Densities of crystals that contain nickel

The densities of 11 crystals that contain nickel were calculated with BLYP, using VASP 6.6.1, and are given in the table. The mean atomic mass column comes from the formula, not from the calculations.

```
crystal      structure  mean atomic mass (u)  density (g/cm³)
RbNiCl3       P6_3/mmc                    50             2.98
Ni3Si       Cu3Au type                    51             7.47
AlNi         CsCl type                    43             5.70
NiSi             P2_13                    43             5.88
NiTe         NiAs type                    93             7.67
NiSb         NiAs type                    90             7.89
NiO          rock salt                    37             6.32
CaNi2      cubic Laves                    52             5.36
NiPdIrWMo         P3m1                   127            13.43
NiSi2         fluorite                    38             4.45
AlNi3       Cu3Au type                    51             7.13
```

Mean atomic mass tends to be higher where density is higher. One exception: the density of NiO is higher than that of RbNiCl3, 6.32 g/cm³ against 2.98 g/cm³, yet its mean atomic mass, 37 u, is lower than 50 u.

The volume per atom is 27.9 Å³ for RbNiCl3 and 9.8 Å³ for NiO. This outweighs the heavier atoms of RbNiCl3, so RbNiCl3 is the less dense of the two. Density spans from 2.98 g/cm³ for RbNiCl3 to 13.43 g/cm³ for NiPdIrWMo.